Calculated formation energy, effective hole mass and volume per atom of crystals of four elements

The formation energy, effective hole mass and volume per atom of 16 crystals of four elements were obtained from PBEsol calculations performed with VASP and are collected in the table.

| crystal | formation energy (eV/atom) | hole mass (mₑ) | volume per atom (Å³) |
|---|---|---|---|
| BeCd5Se3S3 (P3m1) | −0.5495 | 0.30 | 24.686 |
| Zn6TeSe3S2 (Pm) | −0.6422 | 0.26 | 22.166 |
| MgZn4CdTe6 (C2) | −0.4576 | 0.21 | 29.831 |
| YScGa2N4 (I-4) | −1.0390 | 1.92 | 13.497 |
| Y6AlInN8 (P-42m) | −1.2865 | 1.55 | 16.472 |
| Zn8Te4Se3S (I-4m2) | −0.5172 | 0.19 | 24.678 |
| ZrHfPb2O6 (I4mm) | −2.6076 | 0.56 | 14.214 |
| AlInAsN3 (P2_1) | −0.2400 | 1.63 | 12.977 |
| TiMnAl2O6 (R3) | −2.7519 | 3.40 | 9.554 |
| AlGa3InAs5 (C2) | −0.3023 | 0.08 | 23.784 |
| Mg2AlTlI8 (Cmmm) | −0.9029 | 0.47 | 36.670 |
| BaAuTeF (P4/nmm) | −1.9017 | 0.36 | 23.310 |
| ZnBe3SeS3 (R3m) | −0.8973 | 0.43 | 16.121 |
| AlB3P2N2 (R3m) | −0.5843 | 0.40 | 9.938 |
| Al3Ga5As4P4 (Cm) | −0.4034 | 0.19 | 21.464 |
| ScAl2InN4 (Cm) | −1.1044 | 1.33 | 12.584 |

Of all entries, Mg2AlTlI8 has the largest volume per atom and TiMnAl2O6 the smallest, with 36.670 Å³ and 9.554 Å³ respectively. A tendency is observed for the volume per atom to be smaller where the effective hole mass is larger.

A departure from this tendency is seen for Mg2AlTlI8 and Al3Ga5As4P4. Although the effective hole mass of Mg2AlTlI8 (0.47 mₑ) is larger than that of Al3Ga5As4P4 (0.19 mₑ), its volume per atom is larger, at 36.670 Å³ against 21.464 Å³. An exception is likewise recorded for Y6AlInN8 relative to AlB3P2N2. The larger effective hole mass belongs to Y6AlInN8, at 1.55 mₑ against 0.40 mₑ, yet a volume per atom of 16.472 Å³ is obtained for Y6AlInN8, which is larger than the 9.938 Å³ of AlB3P2N2. The mean volume per atom is 13.094 Å³ for the 5 crystals that contain nitrogen and 22.407 Å³ for those that do not.